Here we look at 11 point defects in crystals that contain silicon. The table shows their defect formation energy and maximum shift of a host atom. We calculated these values with SevenNet-0, using SevenNet.

| crystal | crystal structure | defect | defect formation energy (eV) | max. shift of a host atom (Å) |
|---|---|---|---|---|
| SiGe3 | P3m1 | O interstitial, cell of 33 atoms | -2.0 | 0.50 |
| PtSi | Pnma | Si-on-Pt antisite, cell of 32 atoms | 3.3 | 0.33 |
| Si | I-43m | Si vacancy (site 3 of 4), cell of 45 atoms | 2.0 | 0.25 |
| Sr2Ni2SiGe | Pmm2 | Ni vacancy (next to 1 Ge and 2 Si), cell of 23 atoms | 1.2 | 0.22 |
| Si5GeN8 | Pm | N vacancy (site 8 of 8), cell of 27 atoms | 5.5 | 0.13 |
| Si2Ge3Sn | Cm | Si-on-Ge antisite (next to 1 Ge, 1 Si and 2 Sn), cell of 36 atoms | 0.1 | 0.08 |
| Si2GeN4 | Imma | Si-on-Ge antisite, cell of 28 atoms | -2.6 | 0.07 |
| VPtSi | half-Heusler | V vacancy, cell of 23 atoms | 0.6 | 0.06 |
| SiC | R3m | C vacancy (site 1 of 5), cell of 39 atoms | 3.0 | 0.05 |
| SiGe | C2/m | Ge-on-Si antisite (site 1 of 3), cell of 36 atoms | 0.0 | 0.04 |
| W2MoSi5Ge | Cm | Ge-on-Si antisite (next to 3 Mo, 5 Si and 2 W), cell of 27 atoms | 0.6 | 0.04 |

We looked for a connection between the defect formation energy and the maximum shift of a host atom. In this table, none is clearly visible.

All defects here are neutral. Their energies assume that atoms are exchanged with the pure elements.